Below are the band gaps of 9 crystals that contain oxygen. The calculations used rSCAN as implemented in VASP 6.6.1. Structure relaxation was done separately, with r2SCAN, before these runs. The mean atomic mass was obtained from the formula and is not an output of the runs.

\begin{tabular}{lrrr}
\hline
crystal & structure & mean atomic mass (u) & band gap (eV) \\
\hline
Ba2TiNbO6 & P4/mmm & 51.14 & 0.00 \\
ZrTiO2 & P321 & 42.77 & 0.00 \\
Ba2IrO4 & I4/mmm & 75.84 & 0.00 \\
Na2MoO3 & C2/m & 31.65 & 0.00 \\
BaSr3Nb2Al2O12 & I4mm & 41.60 & 0.79 \\
Hf2TiMoO8 & Pmm2 & 52.40 & 0.95 \\
Li2NiO2 & Immm & 20.91 & 1.12 \\
PbTiO3 & P4mm & 60.61 & 2.09 \\
SnO2 & P3\_121 & 50.24 & 2.30 \\
\hline
\end{tabular}

Similar mean atomic masses do not guarantee similar band gaps: Ba2TiNbO6 has 51.14 u and 0.00 eV, SnO2 has 50.24 u and 2.30 eV. In this table the mean atomic mass and the band gap show no clear relation. The 3 crystals that contain barium have a mean band gap of 0.26 eV, the others a mean of 1.08 eV.

Not all of these crystals are necessarily possible to make, and calculations of this kind cannot decide this. Some exist only on paper.